The table below lists the band gap and formation energy of 9 crystals of space group Pc, calculated with PBEsol in ABINIT 10.8.3. The calculations do not produce the mean atomic mass, which is determined by the formula of each crystal.

```
crystal      band gap (eV)  mean atomic mass (u)  formation energy (eV/atom)
NaLiB2O4             4.880                  14.4                       −2.32
Na2AlGaO4            3.283                  25.8                       −2.25
Li2GeSnN2O2          2.260                  33.2                       −1.11
ScNbO4               2.685                  33.6                       −3.16
Mg2GeSnN4            1.821                  37.0                       −0.58
AlGaAg2O4            0.469                  47.1                       −1.52
TaNbP2               0.000                  84.0                       −1.07
HfTiSe4              0.255                  90.4                       −1.05
HfVSe4               0.000                  90.9                       −0.82
```

There is a broad tendency for a larger band gap to go with a lower formation energy. The tendency does not hold for Mg2GeSnN4 and TaNbP2. The band gap is 1.821 eV for Mg2GeSnN4 and 0.000 eV for TaNbP2, while the formation energy is −0.58 eV/atom and −1.07 eV/atom respectively, so the formation energy of Mg2GeSnN4 is higher. Of the crystals listed, Mg2GeSnN4 has the highest formation energy (−0.58 eV/atom) and ScNbO4 the lowest (−3.16 eV/atom). Whether each of these crystals can be made is not something this type of calculation can establish, and some exist only on paper.